### Calculated elastic constant C13, minimum direct gap and volume per atom for crystals that contain silver

The table lists the elastic constant C13, minimum direct gap and volume per atom of 14 crystals that contain silver, all calculated with PBEsol in VASP.

| crystal | structure | C13 (GPa) | minimum direct gap (eV) | volume per atom (Å³) |
|---|---|---|---|---|
| K5AgTe3 | P-62m | 0.10 | 1.178 | 42.569 |
| NbAg3Te3Se | R3m | 18.53 | 1.491 | 30.252 |
| Ag2ICl | P3m1 | 29.49 | 0.812 | 29.412 |
| Cs2TiAg2Se4 | P4_2/mcm | 16.43 | 1.587 | 29.301 |
| AlAgCl4 | P-42c | 9.00 | 3.593 | 28.843 |
| NaAgCl2 | R3m | 20.89 | 1.942 | 27.124 |
| AlGaAg2Se4 | I-4 | 53.18 | 0.649 | 24.184 |
| AlCd2AgS4 | I-42m | 59.41 | 1.285 | 22.684 |
| CuAgCl2 | P-4m2 | 50.65 | 0.294 | 21.584 |
| NaAgCl2 | P4/mmm | 26.74 | 3.272 | 20.802 |
| Li2Ag2TeSe | P4mm | 32.48 | 0.282 | 19.664 |
| CuAg2PS4 | I-4 | 65.66 | 1.195 | 19.261 |
| AgAu3O2 | R-3m | 68.19 | 1.070 | 17.213 |
| AgH | wurtzite | 76.56 | 1.974 | 10.848 |

Among these crystals, K5AgTe3 has the lowest elastic constant C13, 0.10 GPa, and AgH the highest, 76.56 GPa. On the whole, the elastic constant C13 is lower where the volume per atom is larger, although the rule is not strict. Not every pair fits, however. Compared with NaAgCl2 (P4/mmm), AlGaAg2Se4 has the larger volume per atom, 24.184 Å³ against 20.802 Å³, and still its elastic constant C13 of 53.18 GPa is higher than the 26.74 GPa of NaAgCl2 (P4/mmm). The 3 crystals that contain tellurium have a mean elastic constant C13 of 17.04 GPa, against 43.29 GPa for the others.